Films with (110) faces that contain nitrogen and their calculated electron affinity and ionisation energy

Below are calculated values of the electron affinity and ionisation energy for 12 films with (110) faces that contain nitrogen, obtained with PBE in VASP 6.6.1. We took structures that had already been relaxed with PBEsol.

```
crystal         crystal structure                     film  electron affinity (eV)  ionisation energy (eV)
AlIn2N3(110)                    –  11 Å, Al at the surface                   4.890                     5.2
InN(110)              zinc blende                    5.3 Å                   4.509                     5.1
GaN(110)              zinc blende                    4.8 Å                   4.262                     5.6
ScAlIn2N4(110)                  –   9 Å, Al at the surface                   4.068                     4.3
ScInN2(110)                     –   9 Å, Sc at the surface                   3.658                     3.8
AlN(110)              zinc blende                    4.6 Å                   3.563                     5.2
Sc2In3N5(110)                   –   8 Å, Sc at the surface                   3.530                     3.6
Sc3In2N5(110)                C2/m                    9.1 Å                   3.233                     4.0
YSc2N3(110)                I4/mmm                    9.3 Å                   3.136                     3.2
MgSiN2(110)                 I-42d                    4.9 Å                   2.985                     5.0
YScN2(110)                 P4/mmm                    7.0 Å                   2.979                     3.1
ScAlN2(110)                P4/mmm                   17.2 Å                   2.535                     3.6
```

The ionisation energy and the electron affinity broadly rise together: a higher ionisation energy usually comes with a larger electron affinity. A counterexample is MgSiN2(110), whose ionisation energy (5.0 eV) is higher than that of ScInN2(110) (3.8 eV) but whose electron affinity (2.985 eV) is smaller than the value for ScInN2(110) (3.658 eV).